I calculated the distance to the site's neighbours and change in volume per atom of 7 calcium-doped crystals with r2SCAN, using the unnamed plane-wave code, and collected the results in the table below.

| crystal | crystal structure | defect | mean distance to neighbours (Å) | change in volume (%) |
|---|---|---|---|---|
| TaC | rock salt | Ca-doped, cell of 54 atoms | 2.327 | 0.8 |
| WSi2 | I4/mmm | Ca-doped, cell of 27 atoms | 2.721 | 3.5 |
| Pd | fcc | Ca-doped, cell of 27 atoms | 2.800 | 1.8 |
| BaTiO3 | Amm2 | Ca-doped, cell of 40 atoms | 2.803 | -1.4 |
| YB4 | P4/mbm | Ca-doped, cell of 40 atoms | 2.825 | 0.3 |
| Lu4Sb3P | Pm-3m | Ca-doped, cell of 32 atoms | 3.030 | 0.9 |
| HgTe | zinc blende | Ca-doped, cell of 32 atoms | 3.039 | 1.5 |

The change in volume per atom and the distance to the site's neighbours appear unrelated in this set of crystals. The distance to the site's neighbours ranges from 2.327 Å for Ca-doped TaC up to 3.039 Å for Ca-doped HgTe.